**Calculated maximum atomic spin moment, Fermi velocity and degree of spin polarisation near the Fermi level of crystals that contain aluminium**

The table holds calculated maximum atomic spin moment, Fermi velocity and degree of spin polarisation near the Fermi level for 7 crystals that contain aluminium. The method was PBEsol, and the program was FLEUR. All structures were first relaxed. This was done with PBE. The mean atomic mass does not come from the calculations. It is found from the formula alone.

| crystal | mean atomic mass (u) | max. spin moment of an atom (μB) | mean Fermi velocity (×10⁵ m/s) | degree of spin polarisation (%) |
|---|---|---|---|---|
| AlCo3 (Cu3Au type) | 50.95 | 1.35 | 1.53 | 83.88 |
| AlFe (CsCl type) | 41.41 | 0.75 | 3.10 | 74.63 |
| TiAlCoIr (P4mm) | 81.50 | 0.83 | 2.48 | 25.02 |
| AlCo (WC type) | 42.96 | 0.69 | 4.39 | 17.14 |
| Al2CoPt (P4/mmm) | 76.99 | 0.75 | 5.73 | 12.11 |
| Al2Co (CdI2 type) | 37.63 | 0.56 | 4.55 | 7.85 |
| TiAl2Ni (I4/mmm) | 40.13 | 0.38 | 2.03 | 4.59 |

There is a trend. A higher degree of spin polarisation near the Fermi level tends to go with a larger maximum atomic spin moment. The trend fails for AlFe and TiAlCoIr. Their degree of spin polarisation near the Fermi level values are 74.63 % and 25.02 %. Their maximum atomic spin moment values are 0.75 μB and 0.83 μB. The maximum atomic spin moment of AlFe is smaller, although its degree of spin polarisation near the Fermi level is higher. Of all the crystals, AlCo3 has the largest maximum atomic spin moment. It is 1.35 μB. At the other end stands TiAl2Ni, with 0.38 μB.